Each of the 14 crystals of space group P-3m1 below appears with its formation energy and mean nearest-neighbour distance. The values come from calculations with PET-OMat-S in UPET.

| crystal | formation energy (eV/atom) | mean nearest-neighbour distance (Å) |
|---|---|---|
| CuAg2AuSn2 | 0.077 | 2.91 |
| RuRe | -0.035 | 2.67 |
| CrNiTe2 | -0.109 | 2.72 |
| In4Au3Sn2 | -0.217 | 2.90 |
| Mn3Al2Co6Sb | -0.289 | 2.45 |
| Ta4V6SiGe | -0.293 | 2.60 |
| CaGa2H2 | -0.353 | 1.87 |
| NiPdSn2 | -0.378 | 2.65 |
| WMo5N6 | -0.453 | 2.17 |
| KEuNi2As2 | -0.568 | 2.66 |
| NbMnP2 | -0.719 | 2.41 |
| SrMg2N2 | -0.742 | 2.30 |
| LiIrS2 | -0.757 | 2.47 |
| Zr7WN8 | -1.287 | 2.29 |

Crystals with a larger mean nearest-neighbour distance tend to have a higher formation energy as well. One exception involves LiIrS2 and CaGa2H2. Although LiIrS2 has the larger mean nearest-neighbour distance, with 2.47 Å against 1.87 Å, its formation energy of -0.757 eV/atom is lower than that of CaGa2H2, -0.353 eV/atom.

The comparison of KEuNi2As2 with Mn3Al2Co6Sb gives a further counterexample. Here KEuNi2As2 has the larger mean nearest-neighbour distance (2.66 Å against 2.45 Å), and its formation energy nonetheless is lower (-0.568 eV/atom against -0.289 eV/atom). Zr7WN8 has the lowest formation energy of the set and CuAg2AuSn2 the highest, with -1.287 eV/atom and 0.077 eV/atom.